The table holds 13 aluminium-doped crystals. It lists their substitution energy and change in volume per atom. GPAW was used to compute these with PBE.

```
crystal,crystal structure,defect,substitution energy (eV),change in volume (%)
MgGeN2,P3m1,"Al-doped, cell of 36 atoms",-1.506,-0.605
Fe9Co7,Pm-3m,"Al-doped, cell of 32 atoms",-0.281,0.360
Si8GeSn,R3m,"Al-doped, cell of 40 atoms",-0.262,-1.123
Ga2InAu2,P6_3/mmc,"Al-doped, cell of 30 atoms",-0.105,-1.461
SiGe2Sn,P3m1,"Al-doped, cell of 32 atoms",-0.093,-1.607
Ge,P6_3/mmc,"Al-doped, cell of 32 atoms",0.260,0.100
Si4GeC3,P-43m,"Al-doped, cell of 32 atoms",0.271,0.511
SiGe7,Amm2,"Al-doped, cell of 32 atoms",0.272,-0.085
Si9Ge7,P3m1,"Al-doped, cell of 48 atoms",0.296,0.496
Si8Ge3Sn,P3m1,"Al-doped, cell of 36 atoms",0.314,0.610
CaZn2As2,P-3m1,"Al-doped, cell of 30 atoms",0.343,1.049
Si14GePb,P-42m,"Al-doped, cell of 32 atoms",0.358,0.768
Si,Ia-3,"Al-doped, cell of 32 atoms",0.435,0.334
```

The substitution energy ranges from -1.506 eV to 0.435 eV. The low end is Al-doped MgGeN2. The high end is Al-doped Si. Crystals with a higher substitution energy mostly have a larger change in volume per atom as well. This is a tendency, not a strict rule. Al-doped SiGe2Sn and Al-doped MgGeN2 go against this tendency. Al-doped SiGe2Sn has the higher substitution energy, -0.093 eV against -1.506 eV. Yet its change in volume per atom is smaller, -1.607 % against -0.605 %. The 8 crystals that contain silicon have a mean substitution energy of 0.199 eV. The remaining crystals average -0.258 eV.